## Band gap and electron affinity in films that contain magnesium

Here we look at 10 films that contain magnesium. The table shows their band gap and electron affinity. We calculated these values with revTPSS, using VASP. Before these calculations, the structures were relaxed. The method used for that step was r2SCAN.

```
crystal            crystal structure    film  band gap (eV)  electron affinity (eV)
Mg4Se3S(11-20)                 P-6m2  11.1 Å           2.55                   2.852
MgCd2Te2Se(11-20)               P3m1   8.9 Å           1.95                   3.631
SrMgSe2(110)                  P4/mmm  14.8 Å           1.26                   3.192
Mg3SnPb2Se6(010)                C2/m  18.5 Å           0.49                   3.501
MgTi2O5(001)                    Cmcm  15.0 Å           2.41                   3.621
MgSe(11-20)                 wurtzite  10.6 Å           3.16                   3.136
MgScGaO4(11-20)                  R3m   6.6 Å           3.37                   2.433
MgTe2(110)                      Pa-3  12.4 Å           1.12                   3.780
MgSiO3(0001)                     R-3   4.6 Å           3.33                   0.971
MgHgTe2(11-20)                   R3m   4.6 Å           2.12                   3.410
```

- A pattern appears when we sort by electron affinity. As the electron affinity becomes larger, the band gap mostly becomes smaller. Some crystals may break the pattern.
- Take MgTi2O5(001) and SrMgSe2(110) as a counterexample. Their electron affinity values are 3.621 eV and 3.192 eV. Their band gap values are 2.41 eV and 1.26 eV. So MgTi2O5(001) has the larger electron affinity, but its band gap is larger.
- The same kind of exception appears with MgCd2Te2Se(11-20) and Mg3SnPb2Se6(010). With 3.631 eV, MgCd2Te2Se(11-20) has the larger electron affinity of the two, since Mg3SnPb2Se6(010) has 3.501 eV. Its band gap, however, is larger. It is 1.95 eV for MgCd2Te2Se(11-20) and 0.49 eV for Mg3SnPb2Se6(010).
- Now split the table into two groups. 3 crystals contain oxygen. Their mean band gap is 3.04 eV. The remaining crystals have a mean band gap of 1.81 eV.
- Compare SrMgSe2(110) and MgSe(11-20). Their electron affinity is almost the same, 3.192 eV and 3.136 eV. Their band gap is clearly different, 1.26 eV and 3.16 eV.
- The band gap is largest for MgScGaO4(11-20). Its value is 3.37 eV. The band gap is smallest for Mg3SnPb2Se6(010). Its value is 0.49 eV.